# Computed values of formation energy and transverse speed of sound across crystals that contain potassium

Calculations with MACE-MPA-0 in MACE were carried out for 9 crystals that contain potassium. The table gives the resulting formation energy and transverse speed of sound.

| crystal | structure | formation energy (eV/atom) | transverse speed of sound (km/s) |
|---|---|---|---|
| K2Pd3Te4 | Fddd | -0.6316 | 0.889 |
| KSb2 | cubic Laves | -0.2359 | 1.589 |
| KNi2Sb2P2 | Immm | -0.2498 | 1.796 |
| KGa9Co2 | P6/mmm | -0.2421 | 2.217 |
| K2NbBiO6 | R3 | -1.9392 | 2.412 |
| KHf2TiO6 | Fm-3m | -2.7161 | 3.452 |
| KSrNbSbO6 | F-43m | -2.3319 | 3.470 |
| K2HfRuO6 | Fm-3m | -2.0945 | 3.798 |
| KSrTaNbO6 | F-43m | -2.8755 | 3.815 |

As a rule, the crystals whose transverse speed of sound is higher are those whose formation energy is lower. The tendency is not without exceptions. The tendency does not hold for KGa9Co2 and K2Pd3Te4: with 2.217 km/s the transverse speed of sound of KGa9Co2 is higher than the 0.889 km/s of K2Pd3Te4, while the formation energy of KGa9Co2, -0.2421 eV/atom, is higher than that of K2Pd3Te4, -0.6316 eV/atom. Among the crystals in the table, 5 contain oxygen. Their mean transverse speed of sound is 3.389 km/s, while that of the rest is 1.623 km/s.